# Computed elastic constant C11, minimum optical phonon frequency, formation energy and density of states near the Fermi level for crystals that contain niobium

For 10 crystals that contain niobium, the table gives the elastic constant C11, minimum optical phonon frequency, formation energy and density of states near the Fermi level as obtained from HSE06 calculations carried out with the unnamed code.

```
crystal            C11 (GPa)  min. optical phonon at Γ (cm⁻¹)  formation energy (eV/atom)  DOS within 0.2 eV of the Fermi level (states/eV per atom)
NbNi2Rh (P4/mmm)         381                           131.36                      −0.390                                                       0.21
TaNb2Mo3 (P4/mmm)        410                            66.24                      −0.159                                                       0.58
NbWMo2 (F-43m)           493                           193.41                      −0.067                                                       0.36
TaNbGe (I4/mmm)          222                            95.49                      −0.423                                                       0.42
NbWMo2 (P4/mmm)          427                           154.24                      −0.112                                                       0.37
NbZnAu6 (P4/mmm)         135                           −32.77                      −0.010                                                       0.32
Nb6CN2 (P-31m)           456                           166.09                      −0.933                                                       0.27
Nb2AlN (R-3m)            309                           123.21                      −0.677                                                       0.51
NbPt2 (I4/mmm)           323                           114.70                      −0.853                                                       0.35
NbMoSi (P-62m)           413                           130.56                      −0.646                                                       0.26
```

- If the crystals are compared in pairs, the one with the higher elastic constant C11 mostly has the higher minimum optical phonon frequency too.
- TaNb2Mo3 and Nb2AlN show that the rule can fail. The elastic constant C11 is higher for TaNb2Mo3 (410 GPa) than for Nb2AlN (309 GPa), whereas the minimum optical phonon frequency is lower for TaNb2Mo3 (66.24 cm⁻¹) than for Nb2AlN (123.21 cm⁻¹).
- The highest minimum optical phonon frequency in the table belongs to NbWMo2 (F-43m) (193.41 cm⁻¹), the lowest to NbZnAu6 (−32.77 cm⁻¹).

In the table, imaginary phonon frequencies are listed as negative numbers. Where one appears, the structure cannot be considered stable in this form.